Point defects in crystals that contain cobalt: calculated maximum atomic spin moment and density of states near the Fermi level

We compute the maximum atomic spin moment and density of states near the Fermi level of 14 point defects in crystals that contain cobalt with r2SCAN, using the unnamed code, and collect the results in the table below. The crystal structures come from a prior relaxation with PBEsol.

\begin{tabular}{lrrrr}
\hline
crystal & crystal structure & defect & max. spin moment of an atom (μB) & DOS within 0.4 eV of the Fermi level (states/eV per atom) \\
\hline
CoAg & R-3m & Ni-doped, cell of 32 atoms & 2.016 & 0.65 \\
Co3Ni3Pt2 & Pmmm & 16.7\% Pd & 2.124 & 0.83 \\
Fe8Co3Ni & Pm-3m & As-doped, cell of 24 atoms & 3.004 & 0.51 \\
AlCo & C2/m & Al-on-Co antisite, cell of 36 atoms & 0.925 & 0.54 \\
Al4CoNiPt2 & Amm2 & 25\% Cu, +1.5\% biaxial strain in the (001) plane & 1.304 & 0.33 \\
MnCoSb6 & C2/m & Mn vacancy, cell of 31 atoms & 2.905 & 0.35 \\
HfCo2 & cubic Laves & H interstitial, cell of 25 atoms & 1.320 & 0.72 \\
Co5Pd & Cm & Pd-on-Co antisite (site 2 of 5), cell of 36 atoms & 1.980 & 0.80 \\
AlCo2 & P-3m1 & Al vacancy, cell of 35 atoms & 2.175 & 0.59 \\
LaCoSi & P4/nmm & H interstitial, cell of 25 atoms & 0.585 & 0.54 \\
FeCoB2 & I-4m2 & 25\% Cu & 1.524 & 0.39 \\
CoSe & NiAs type & Sb-doped, cell of 36 atoms & 1.491 & 0.45 \\
CoPdSi & P-62m & Al-doped, cell of 27 atoms & 1.252 & 0.47 \\
Ba3SrCo4O12 & Pm & 25\% Fe & 2.131 & 0.26 \\
\hline
\end{tabular}

The table spans maximum atomic spin moment values between 0.585 μB, for the H interstitial in LaCoSi, and 3.004 μB, for As-doped Fe8Co3Ni. In this set, the density of states near the Fermi level does not follow the maximum atomic spin moment in any evident way. With almost equal maximum atomic spin moment, 2.124 μB for Co3Ni3Pt2 with 16.7% Pd and 2.131 μB for Ba3SrCo4O12 with 25% Fe, the two crystals still differ clearly in density of states near the Fermi level: 0.83 states/eV per atom against 0.26 states/eV per atom.